Table of energy above the bulk, effective hole mass and effective electron mass: single layers that contain sulfur

We ran PBE+D3(BJ) calculations in VASP for 9 single layers that contain sulfur, and the table shows the resulting energy above the bulk, effective hole mass and effective electron mass.

| crystal | energy above the bulk (J/m²) | hole mass (mₑ) | electron mass (mₑ) |
|---|---|---|---|
| TiSn2S6 | 0.354 | 0.309 | 0.8 |
| ZrHf2TiS8 | 0.426 | 0.227 | 0.5 |
| ZrHf3S8 | 0.400 | 0.255 | 0.4 |
| Sn3Se5S | 0.353 | 0.400 | 0.3 |
| ZrHf3Se7S | 0.444 | 0.181 | 0.3 |
| GeS2 | 0.311 | 0.690 | 0.3 |
| SiPbCS | 0.227 | 0.454 | 0.2 |
| Cd2SbPS6 | 0.317 | 0.611 | 0.2 |
| Sb2Te2S | 0.484 | 0.326 | 0.1 |

Looking at effective hole mass and energy above the bulk side by side, most crystals with a larger effective hole mass show a lower energy above the bulk. One exception is Sb2Te2S. Its effective hole mass is larger than that of ZrHf2TiS8 (0.326 mₑ against 0.227 mₑ), yet its energy above the bulk is higher (0.484 J/m² against 0.426 J/m²). At the upper end of the energy above the bulk range is Sb2Te2S, with 0.484 J/m². At the lower end is SiPbCS, with 0.227 J/m².